Values of lattice parameter a and density for 8 crystals of space group Fmmm that contain tungsten are given below. They were computed with the chgnet package using CHGNet 0.3.0.

| crystal | a (Å) | density (g/cm³) |
|---|---|---|
| NbW2Si6 | 4.51 | 8.2 |
| W3Mo2Si10 | 4.55 | 8.3 |
| WMo2 | 3.19 | 13.0 |
| W3Mo4 | 3.18 | 13.8 |
| TiW2 | 3.24 | 14.2 |
| HfCoW | 5.01 | 14.9 |
| NbW2 | 3.27 | 15.2 |
| TaW2 | 3.26 | 18.1 |

Among the crystals listed, lattice parameter a is largest for HfCoW and smallest for W3Mo4, with 5.01 Å and 3.18 Å respectively. Density and lattice parameter a show no clear relation in this table.